Below are 16 crystals of three elements. Their volume per atom and elastic constant C13 come from PET-OMAD-S calculations carried out in UPET.

| crystal | volume per atom (Å³) | C13 (GPa) |
|---|---|---|
| Al4Sb3As (R3m) | 27.5 | 29.3 |
| SrAuSb (P6_3/mmc) | 27.2 | 24.1 |
| Ga4In3As7 (R3m) | 25.1 | 31.0 |
| NaSrP (P-62m) | 24.7 | 20.8 |
| LiGaS2 (I-42d) | 19.7 | 39.3 |
| Pd2BiAs (P-6m2) | 19.6 | 110.1 |
| TaW6Mo (R-3m) | 15.9 | 201.2 |
| SrAuO2 (P4/mmm) | 14.8 | 32.5 |
| Hf3CN (R3m) | 14.1 | 100.2 |
| ScAuO2 (R-3m) | 13.5 | 115.4 |
| YVO4 (I4_1/amd) | 13.1 | 83.8 |
| NiCu2Hg (P4/mmm) | 13.1 | 123.7 |
| YScN2 (I4_1/amd) | 12.8 | 82.1 |
| NbCo2Rh (P4/mmm) | 12.5 | 149.5 |
| Co3PdSi4 (R3) | 11.3 | 151.4 |
| GaBN2 (R3m) | 8.6 | 112.7 |

Of all entries, Al4Sb3As has the largest volume per atom (27.5 Å³) and GaBN2 has the smallest (8.6 Å³). The elastic constant C13 and the volume per atom tend to move in opposite directions: a higher elastic constant C13 usually means a smaller volume per atom. For TaW6Mo and YScN2, the elastic constant C13 is 201.2 GPa and 82.1 GPa, and the volume per atom is 15.9 Å³ and 12.8 Å³. Here the crystal with the higher elastic constant C13 has the larger volume per atom, against the tendency. Averaged over the 3 crystals that contain arsenic, the volume per atom is 24.1 Å³. For the remaining crystals the mean is 15.5 Å³.